We calculated the mean nearest-neighbour distance, effective electron mass and density of 9 crystals of three elements. The method was r2SCAN+D3(BJ), and the program was the unnamed code. Note one point about the mean atomic mass. It is taken from the formula, not calculated.

```
crystal	structure	mean nearest-neighbour distance (Å)	mean atomic mass (u)	electron mass (mₑ)	density (g/cm³)
Ta3SbO10	Pmm2	1.92	58.90	0.581	7.16
AlAgO2	R-3m	1.96	41.71	0.519	6.37
AlAuF4	Cmmm	1.90	49.99	0.806	6.01
AgNbO3	Fd-3m	2.10	49.75	0.463	5.91
Ga3AlN4	Pm	1.91	36.52	0.224	5.50
Ga3InSe4	P2_1/m	2.47	79.98	0.143	5.15
Ga2Se3S2	Cm	2.38	62.93	0.251	4.45
SbAsS3	C2/m	2.37	58.57	0.312	4.09
Na3V6N11	P4bm	1.90	26.43	1.594	3.23
```

The mean nearest-neighbour distance and the effective electron mass tend to move in opposite ways. A larger mean nearest-neighbour distance usually comes with a smaller effective electron mass. Compare AgNbO3 and Ga3AlN4: mean nearest-neighbour distance 2.10 Å and 1.91 Å, effective electron mass 0.463 mₑ and 0.224 mₑ. Here the crystal with the larger mean nearest-neighbour distance has the larger effective electron mass, against the trend. Of all crystals here, Na3V6N11 has the largest effective electron mass. Its value is 1.594 mₑ. The smallest effective electron mass belongs to Ga3InSe4, with 0.143 mₑ. Ta3SbO10 and Na3V6N11 are close in mean nearest-neighbour distance, with 1.92 Å and 1.90 Å. In effective electron mass they are far apart, at 0.581 mₑ and 1.594 mₑ.